## Crystals of space group Cc that contain sulfur: refractive index at 193 nm and lattice parameter b

This screening covers 6 crystals of space group Cc that contain sulfur. For each crystal, the refractive index at 193 nm and lattice parameter b were computed at the PBEsol level using VASP 6.6.1.

| crystal | refractive index at 193 nm | b (Å) |
|---|---|---|
| Ga2TeSeS | 1.8 | 10.090 |
| AlGaTeSeS | 1.9 | 10.059 |
| Al2TeSeS | 1.9 | 10.060 |
| In2S3 | 2.0 | 6.932 |
| GaInS3 | 2.3 | 6.666 |
| Ga2S3 | 2.4 | 6.380 |

There is an inverse tendency between refractive index at 193 nm and lattice parameter b. Crystals with a higher refractive index at 193 nm mostly show a smaller lattice parameter b. Of the crystals listed, 3 contain selenium. These have a mean refractive index at 193 nm of 1.9, compared with 2.2 for the remainder. Calculations of this kind do not show whether all of these crystals can be made. Some of them exist only on paper.